Table of minimum optical phonon frequency and elastic constant C33 for crystals of space group R-3m

The table below covers 8 crystals of space group R-3m. Its columns give the minimum optical phonon frequency and elastic constant C33. None of these values was measured. They come from MACE-MPA-0 calculations in MACE.

| crystal | min. optical phonon at Γ (cm⁻¹) | C33 (GPa) |
|---|---|---|
| CaAg4Bi2 | 33 | 65.8 |
| Ca8ZnCdO10 | 43 | 214.5 |
| AlInBi2 | 44 | 46.1 |
| Al2Tl2CoAu | 49 | 64.8 |
| Ta5Nb3C8 | 61 | 591.2 |
| Sc5In2N7 | 65 | 303.6 |
| AlInFe2Co4 | 120 | 325.6 |
| Ti3N2 | 151 | 397.8 |

The highest minimum optical phonon frequency belongs to Ti3N2 (151 cm⁻¹). The lowest minimum optical phonon frequency belongs to CaAg4Bi2 (33 cm⁻¹). Crystals with a higher elastic constant C33 tend to have a higher minimum optical phonon frequency as well. Compare CaAg4Bi2 with AlInBi2. The elastic constant C33 is 65.8 GPa for CaAg4Bi2 and 46.1 GPa for AlInBi2. By the tendency, you would expect the opposite of what we find: the minimum optical phonon frequency of CaAg4Bi2 is lower, 33 cm⁻¹ against 44 cm⁻¹.